### Crystals that contain tin and their density, formation energy and mean nearest-neighbour distance

For this table we took 12 crystals that contain tin and ran optB88-vdW calculations in SIESTA to get their density, formation energy and mean nearest-neighbour distance. Mean atomic mass was taken straight from the formula rather than from the calculations.

```
crystal	structure	density (g/cm³)	formation energy (eV/atom)	mean atomic mass (u)	mean nearest-neighbour distance (Å)
MgGe2SnO5	P3m1	4.53	-1.54	40.9	2.08
SrSnO3	cubic perovskite	6.02	-2.53	50.9	2.23
ZnCdSnO4	Imma	6.44	-1.68	51.5	2.08
Cd2SnO4	Pbam	7.26	-1.52	58.2	2.18
Sn3N4	I-43d	6.42	0.14	58.9	2.12
BaSnO3	cubic perovskite	6.81	-2.56	60.8	2.27
BaSn3Pb2O9	P4/mmm	8.05	-1.90	70.1	2.25
Si3Ge4SnPbC	Cm	5.18	0.32	71.3	2.33
SiSn	zinc blende	4.27	0.15	73.4	2.65
Ni2CuSn	Heusler	9.16	-0.06	74.9	2.60
MgCuPdSn	F-43m	7.68	-0.36	78.2	2.80
Na2HgSnSe3S	Cm	4.70	-0.74	79.3	2.66
```

When we lined up mean nearest-neighbour distance against mean atomic mass, the crystals with a larger mean nearest-neighbour distance mostly had a higher mean atomic mass too, though not in every case. One exception was SrSnO3 against Sn3N4. SrSnO3 had the larger mean nearest-neighbour distance (2.23 Å against 2.12 Å), yet its mean atomic mass was lower, 50.9 u against 58.9 u. With almost equal mean nearest-neighbour distances (2.23 Å for SrSnO3, 2.25 Å for BaSn3Pb2O9), the two still differed clearly in mean atomic mass, 50.9 u against 70.1 u.